**Computed density and mean nearest-neighbour distance for a set of crystals that contain tungsten**

For 7 crystals that contain tungsten we collect here the density and mean nearest-neighbour distance, obtained from calculations with PET-OMat-S in UPET. Unlike the other columns, the mean atomic mass is not calculated but read off from the formula.

| crystal | density (g/cm³) | mean atomic mass (u) | mean nearest-neighbour distance (Å) |
|---|---|---|---|
| TaWN2 (Pmm2) | 15.262 | 98.2 | 2.2138 |
| NbW3C3 (R3m) | 13.830 | 97.2 | 2.1604 |
| V3W (Fm-3m) | 9.917 | 84.2 | 2.6356 |
| TiWSiC3 (P3m1) | 6.676 | 49.3 | 1.9627 |
| WTeO6 (I4/m) | 6.234 | 50.9 | 1.9174 |
| KSrLaWO6 (F-43m) | 5.648 | 54.5 | 2.2141 |
| WSiGe2O8 (C2) | 3.874 | 40.4 | 1.7215 |

Crystals with a larger mean nearest-neighbour distance mostly show a higher mean atomic mass too, even if a few do not follow this pattern. One exception is V3W: its mean nearest-neighbour distance of 2.6356 Å is larger than that of TaWN2 (2.2138 Å), but its mean atomic mass, 84.2 u, is lower than the 98.2 u of TaWN2.